Computed maximum shift of a host atom and defect formation energy of copper interstitials

PBEsol calculations in Quantum ESPRESSO gave the maximum shift of a host atom and defect formation energy listed here for 15 copper interstitials.

| crystal | crystal structure | defect | max. shift of a host atom (Å) | defect formation energy (eV) |
|---|---|---|---|---|
| Ga2Cd3O6 | R3m | Cu interstitial, cell of 34 atoms | 1.969 | 0.295 |
| PbCl2 | fluorite | Cu interstitial, cell of 25 atoms | 1.267 | 2.461 |
| KH | rock salt | Cu interstitial, cell of 33 atoms | 0.731 | 1.921 |
| SiGe5N8 | I-4 | Cu interstitial, cell of 29 atoms | 0.547 | 5.831 |
| Ga2PN | P3m1 | Cu interstitial, cell of 37 atoms | 0.536 | 1.534 |
| HfTiO4 | Pmc2_1 | Cu interstitial, cell of 25 atoms | 0.306 | 2.298 |
| BaS | rock salt | Cu interstitial, cell of 33 atoms | 0.306 | 1.827 |
| Zr3Si3N8 | R3 | Cu interstitial, cell of 29 atoms | 0.274 | 3.123 |
| Cu2As | P4/nmm | Cu interstitial, cell of 25 atoms | 0.226 | 0.953 |
| Cr2O3 | R-3c | Cu interstitial, cell of 41 atoms | 0.197 | 4.498 |
| ZnHgS2 | P6_3mc | Cu interstitial, cell of 33 atoms | 0.174 | 1.509 |
| GaInAsN | P3m1 | Cu interstitial, cell of 37 atoms | 0.157 | 1.573 |
| HfCu2P2 | P-3m1 | Cu interstitial, cell of 31 atoms | 0.105 | 1.153 |
| NbFeSb | half-Heusler | Cu interstitial, cell of 25 atoms | 0.067 | 2.050 |
| InAs | zinc blende | Cu interstitial, cell of 33 atoms | 0.046 | 1.507 |

At the top of the range in maximum shift of a host atom stood the Cu interstitial in Ga2Cd3O6 with 1.969 Å, and at the bottom the Cu interstitial in InAs with 0.046 Å. In this set, maximum shift of a host atom and defect formation energy appeared unrelated. The 3 crystals that contain gallium had a mean maximum shift of a host atom of 0.887 Å, the others one of 0.354 Å. Only neutral defects were considered. Their energies assume exchange of atoms with the pure elements.